### Crystals of space group R-3 compared by densities

The table lists the densities of 9 crystals of space group R-3, calculated with PBEsol in VASP. The mean atomic mass needs no calculation, since it follows from each formula.

| crystal | mean atomic mass (u) | density (g/cm³) |
|---|---|---|
| LaYAl2O6 | 38 | 6.01 |
| Ba3Ag2 | 126 | 5.36 |
| ZnGeH6 | 18 | 2.93 |
| CaPdF6 | 33 | 3.77 |
| Na2MgC2O6 | 17 | 2.75 |
| Ga3InO6 | 42 | 6.67 |
| WSnH2O6 | 40 | 7.47 |
| NaLa2FeO6 | 45 | 6.21 |
| LiNbF3 | 31 | 4.96 |

No crystal in the table exceeds the density of WSnH2O6, 7.47 g/cm³, and none falls below that of Na2MgC2O6, 2.75 g/cm³. A higher mean atomic mass tends to come with a higher density. Compare Ba3Ag2 and WSnH2O6. With 126 u, the mean atomic mass of Ba3Ag2 is higher than the 40 u of WSnH2O6, yet its density, 5.36 g/cm³, is lower than 7.47 g/cm³. Density is mean atomic mass over volume per atom. For Ba3Ag2, the volume per atom is 38.9 Å³, against 8.9 Å³ for WSnH2O6. This is why Ba3Ag2 is the less dense of the two, even though its atoms are heavier. A mean density of 5.82 g/cm³ holds for the 5 crystals that contain oxygen. The rest average 4.25 g/cm³.